## A table of band gap and electron affinity for films with (110) faces

The band gap and electron affinity of 17 films with (110) faces were calculated with HSE06@PBE in GPAW, and the results are collected in the following table. We start from structures that had already been relaxed with r2SCAN.

| crystal | crystal structure | film | band gap (eV) | electron affinity (eV) |
|---|---|---|---|---|
| KCl(110) | rock salt | 13.3 Å | 5.6 | 1.2 |
| Rb2SiF6(110) | Fm-3m | 8.9 Å | 8.6 | 1.2 |
| SrCl2(110) | fluorite | 17.1 Å | 5.9 | 1.3 |
| Li2S(110) | antifluorite | 10.1 Å | 4.4 | 1.7 |
| Li2SiO3(110) | Cmc2_1 | 13.7 Å | 6.2 | 1.9 |
| ZrO2(110) | I4_1/amd | 5.7 Å | 5.8 | 2.1 |
| Ba2YNbO6(110) | Fm-3m | 12.0 Å | 3.9 | 2.5 |
| NaNO2(110) | Imm2 | 14.8 Å | 4.4 | 2.6 |
| CaC2(110) | I4/mmm | 8.1 Å | 2.9 | 2.9 |
| Ba2MgSO6(110) | Fm-3m | 11.0 Å | 3.0 | 3.2 |
| LiInO2(110) | I4_1/amd | 9.2 Å | 3.0 | 3.6 |
| MgTe2(110) | Pa-3 | 12.4 Å | 1.7 | 3.6 |
| GaAs(110) | zinc blende | 10.2 Å | 1.4 | 3.9 |
| AgInTe2(110) | I-42d | 6.8 Å | 1.6 | 4.1 |
| Cd3SeS2(110) | Cmc2_1 | 12.6 Å | 2.3 | 4.2 |
| ZrSeS(110) | Imma | 8.0 Å | 1.5 | 4.6 |
| SnS2(110) | I-42d | 11.7 Å | 2.6 | 4.6 |

Broadly speaking, the crystals with a larger band gap are those with a smaller electron affinity, though the link is a tendency rather than a rule. One exception is SnS2(110) compared with GaAs(110). Its band gap of 2.6 eV exceeds the 1.4 eV of GaAs(110), while its electron affinity of 4.6 eV is larger than the 3.9 eV of GaAs(110). The band gap is largest for Rb2SiF6(110), at 8.6 eV, and smallest for GaAs(110), at 1.4 eV.